The table lists the energy above the bulk and electron affinity of 6 sheets that contain silver, calculated with PBE+D3(BJ) in Quantum ESPRESSO.

| crystal | form | energy above the bulk (J/m²) | electron affinity (eV) |
|---|---|---|---|
| AlAgCl4 | single layer | 0.21 | 3.21 |
| AgI | 3 layers | 0.34 | 3.95 |
| AgSO3F | single layer | 0.29 | 4.46 |
| InAgCl4 | 2 layers | 0.21 | 4.69 |
| AgNO2 | 3 layers | 0.38 | 5.69 |
| CuAgF4 | 2 layers | 0.56 | 6.85 |

As a tendency, the electron affinity was larger for crystals with a higher energy above the bulk. AgI and InAgCl4 did not follow this tendency. AgI had the higher energy above the bulk of the two (0.34 J/m² against 0.21 J/m²), but its electron affinity of 3.95 eV was smaller than the 4.69 eV of InAgCl4.